Listed below are 12 point defects in crystals that contain phosphorus. Their maximum shift of a host atom, outward shift of the neighbours and defect formation energy were calculated in UPET 0.3.1 with PET-OMAD-S+D3(BJ).

| crystal | crystal structure | defect | max. shift of a host atom (Å) | mean outward shift of neighbours (Å) | defect formation energy (eV) |
|---|---|---|---|---|---|
| CuP2 | P2_1/c | P vacancy (5-fold site), cell of 23 atoms | 1.0 | -0.148 | 2.405 |
| In2AsP | Pmm2 | In vacancy (site 1 of 6), cell of 23 atoms | 0.8 | -0.635 | 3.433 |
| AlGa6P4N3 | R3m | P vacancy (site 1 of 4), cell of 41 atoms | 0.4 | -0.281 | 1.529 |
| AlGa2AsP2 | Cm | Ga vacancy (next to 2 As and 2 P), cell of 35 atoms | 0.4 | -0.312 | 3.788 |
| Al6As3PN2 | P31m | P-on-N antisite, cell of 36 atoms | 0.4 | 0.327 | 1.015 |
| Al2In3As2P3 | Cm | P-on-In antisite (site 2 of 3), cell of 30 atoms | 0.3 | -0.237 | 1.893 |
| In3SbP2 | I-4m2 | Sb-on-P antisite, cell of 30 atoms | 0.3 | 0.205 | 0.368 |
| Ca3Ag3AsP2 | P-62m | Ag vacancy, cell of 26 atoms | 0.1 | -0.030 | 0.725 |
| Ga2AsP | R3m | As-on-P antisite, cell of 28 atoms | 0.1 | 0.071 | 0.190 |
| Al4SbP3 | Cm | P-on-Al antisite (site 4 of 4), cell of 32 atoms | 0.1 | -0.047 | 2.689 |
| Ga4As3P | Amm2 | P-on-Ga antisite (next to 4 As), −1.5% biaxial strain in the (001) plane, cell of 48 atoms | 0.1 | -0.058 | 1.690 |
| TaNbP2 | Pc | Ta-on-Nb antisite, cell of 32 atoms | 0.0 | -0.002 | 0.108 |

Where defect formation energy is higher, outward shift of the neighbours is mostly smaller. An exception is the P-on-Al antisite in Al4SbP3: its defect formation energy is higher than that of the P vacancy in AlGa6P4N3 (2.689 eV against 1.529 eV), yet its outward shift of the neighbours is larger (-0.047 Å against -0.281 Å). The same holds for the P-on-N antisite in Al6As3PN2 against the Ta-on-Nb antisite in TaNbP2, where the defect formation energy is higher for the P-on-N antisite in Al6As3PN2 (1.015 eV against 0.108 eV) while the outward shift of the neighbours is larger (0.327 Å against -0.002 Å). The P-on-N antisite in Al6As3PN2 tops the table in outward shift of the neighbours with 0.327 Å, and the In vacancy in In2AsP comes last with -0.635 Å.

Neutral defects only, with energies taken relative to the pure elements as the source and sink of atoms.